## Sheets that contain hafnium: electron affinity, layer spacing and ionisation energy

For 9 sheets that contain hafnium, r2SCAN+D3(BJ) calculations in VASP 6.6.1 yield the electron affinity, layer spacing and ionisation energy shown in the table.

```
crystal                   form  electron affinity (eV)  layer spacing (Å)  ionisation energy (eV)
HfTeSe    parallel, Se over Hf                     4.8              6.674                   4.926
HfTeS                 2 layers                     4.9              6.686                   5.046
Hf2TiSe6              2 layers                     5.4              6.173                   5.677
ZrHf2Se6              2 layers                     5.1              6.221                   5.902
ZrHfSe4               2 layers                     5.1              6.207                   5.915
HfSeS                 3 layers                     5.1              6.115                   6.077
HfS3                  2 layers                     4.7              8.902                   6.200
HfS2                  3 layers                     5.1              5.881                   6.679
HfSn3S8               2 layers                     5.7              5.975                   6.921
```

At 8.902 Å, the layer spacing of HfS3 is the largest in the set. HfS2 has the smallest, 5.881 Å. The electron affinity and the layer spacing mostly move in opposite directions across the table. Hf2TiSe6 and HfS2 go the other way. Hf2TiSe6 has the larger electron affinity, 5.4 eV against 5.1 eV, and still its layer spacing is larger, 6.173 Å against 5.881 Å.